For 10 crystals of four elements, the net spin moments per atom were calculated with PBE+U using VASP 6.6.1. The results are collected in the following table. Mean atomic masses are included for reference. They follow from the formula and are not outputs of the calculations.

| crystal | structure | net moment per atom (μB) | mean atomic mass (u) |
|---|---|---|---|
| LaCrTeO6 | P-31c | 0.33 | 46.1 |
| CsK2Ni2O4 | Cmcm | 0.11 | 43.6 |
| VCrO3F2 | Cmcm | 0.43 | 27.0 |
| CrAgAuO3 | C2/c | 0.36 | 67.5 |
| ZrTa2CoO8 | P2 | 0.25 | 53.3 |
| MgV3CdO8 | P6_3mc | 0.23 | 32.1 |
| Li2Fe3WO8 | Cc | 0.29 | 35.2 |
| NaLiV2O6 | C2/c | 0.00 | 22.8 |
| LiCrPt2O4 | P4/nmm | 0.38 | 64.1 |
| MnCoPt2O6 | Cmmm | 0.00 | 60.0 |

Averaged over the 4 crystals that contain chromium, the net spin moment per atom is 0.38 μB. For the others, the average is 0.15 μB. No clear relation between the mean atomic mass and the net spin moment per atom can be seen in this table.